Films that contain molybdenum and their mean nearest-neighbour distance, surface energy and density of states near the Fermi level

This table covers 9 films that contain molybdenum. It shows the mean nearest-neighbour distance, surface energy and density of states near the Fermi level of each. The values were computed with r2SCAN, using VASP 6.6.1.

| crystal | crystal structure | film | mean nearest-neighbour distance (Å) | surface energy (J/m²) | DOS within 0.2 eV of the Fermi level (states/eV per atom) |
|---|---|---|---|---|---|
| TiMoC(100) | I-4m2 | 6.3 Å | 2.0306 | 2.225 | 0.68 |
| NbMo2(10-10) | P-3m1 | 3.9 Å | 2.4527 | 3.001 | 1.08 |
| TiMoC2(10-10) | R-3m | 5.3 Å | 1.9792 | 3.237 | 0.49 |
| MoAs2(100) | C2/m | 11.8 Å | 2.5560 | 1.192 | 0.53 |
| WMo2(100) | Fmmm | 6.3 Å | 2.5715 | 3.696 | 1.08 |
| WMo5(100) | C2/m | 11.5 Å | 2.6199 | 3.179 | 0.69 |
| Mo2SiC(100) | Pmn2_1 | 6.0 Å | 2.0889 | 2.589 | 0.42 |
| Mo2Si3Ge(010) | Amm2 | 6.8 Å | 2.5550 | 2.136 | 0.61 |
| MoB2(10-11) | P6/mmm | 6.1 Å | 1.8954 | 1.117 | 0.36 |

WMo2(100) has a mean nearest-neighbour distance of 2.5715 Å, and Mo2Si3Ge(010) one of 2.5550 Å. These are nearly equal. The density of states near the Fermi level is 1.08 states/eV per atom for WMo2(100) but 0.61 states/eV per atom for Mo2Si3Ge(010). Crystals with a larger mean nearest-neighbour distance mostly have a higher density of states near the Fermi level as well. This is a tendency, not a strict rule. Compare MoAs2(100) with TiMoC(100). The mean nearest-neighbour distance is larger for MoAs2(100), at 2.5560 Å against 2.0306 Å. The density of states near the Fermi level of MoAs2(100), 0.53 states/eV per atom, is nevertheless lower than that of TiMoC(100), 0.68 states/eV per atom.